### Films with (001) faces that contain bismuth: mean nearest-neighbour distance, surface energy and work function

This table contains mean nearest-neighbour distance, surface energy and work function of 8 films with (001) faces that contain bismuth. The values come from PBEsol calculations run in VASP.

```
crystal        crystal structure    film  mean nearest-neighbour distance (Å)  surface energy (J/m²)  work function (eV)
Ba2BiSb2(001)               Immm   5.0 Å                                 3.31                   0.73                1.71
LaBi(001)              rock salt  13.1 Å                                 3.24                   0.54                3.80
CaBi2(001)                  Cmcm   6.8 Å                                 3.24                   0.71                3.95
YBi(001)               rock salt  15.6 Å                                 3.08                   0.58                4.10
ScBi(001)              rock salt   5.9 Å                                 2.96                   0.56                4.21
GaInBi2(001)               P-4m2  14.4 Å                                 3.00                   0.30                4.34
GaIn3Bi4(001)              I-42m   9.8 Å                                 2.96                   0.26                4.37
HoBi(001)              rock salt   6.3 Å                                 3.16                   0.60                4.61
```

The work function ranges from 1.71 eV for Ba2BiSb2(001) to 4.61 eV for HoBi(001). Where the mean nearest-neighbour distance is larger, the work function is usually smaller. Compared with ScBi(001), HoBi(001) has a larger mean nearest-neighbour distance (3.16 Å against 2.96 Å) but a larger work function (4.61 eV against 4.21 eV), contrary to the tendency.